# Band gap, mean nearest-neighbour distance and ionisation energy of films with (100) faces

The table below lists the band gap, mean nearest-neighbour distance and ionisation energy of 17 films with (100) faces, all calculated with PBE in VASP 6.6.1.

```
crystal           crystal structure    film  band gap (eV)  mean nearest-neighbour distance (Å)  ionisation energy (eV)
SiGeO4(100)                    Cmmm   6.1 Å            3.0                               1.7558                    8.16
CsClO3(100)                  Pmn2_1  16.4 Å            5.2                               1.8503                    6.29
MgTa2O6(100)               P4_2/mnm   4.8 Å            3.3                               1.8935                    8.05
Al3PN2(100)                    Imm2   5.0 Å            1.1                               1.9305                    5.21
ZnO(100)                   P4_2/mnm  11.2 Å            1.0                               1.9315                    5.68
YTaO4(100)                    I-4m2   4.0 Å            4.4                               1.9689                    7.00
MgF2(100)                    rutile  11.7 Å            6.4                               1.9775                    9.51
HfO2(100)                  P4_2/nmc   7.2 Å            3.8                               2.0152                    5.91
Mg3ZnO4(100)                 I4/mmm   4.3 Å            2.2                               2.1213                    4.92
InB2Sb3(100)                   Imm2   3.9 Å            1.0                               2.3331                    4.77
Al4GaAs2P3(100)                Imm2   7.9 Å            1.3                               2.3733                    5.52
GaInAsP(100)                 Pmn2_1   8.3 Å            1.2                               2.4418                    5.15
Zn4CdSe5(100)                 I-4m2   6.2 Å            1.6                               2.4653                    5.58
Zn3Cd2TeSe4(100)               Imm2   6.3 Å            1.5                               2.5286                    5.45
ZnHg2Te2Se(100)               I-4m2   6.7 Å            0.8                               2.6738                    5.08
In3Sb2As(100)                  Imm2   9.2 Å            0.7                               2.7343                    4.68
RbCuTe(100)                  P4/nmm   7.1 Å            0.9                               2.8744                    3.01
```

The highest ionisation energy in the table belongs to MgF2(100), at 9.51 eV, and the lowest ionisation energy to RbCuTe(100), at 3.01 eV. Crystals with a larger band gap tend to have a higher ionisation energy as well. The rule does not hold for every pair. Mg3ZnO4(100) has a larger band gap than ZnO(100) (2.2 eV against 1.0 eV), yet a lower ionisation energy (4.92 eV against 5.68 eV). Among the 3 crystals that contain magnesium, the mean ionisation energy is 7.49 eV, compared with 5.54 eV among the others.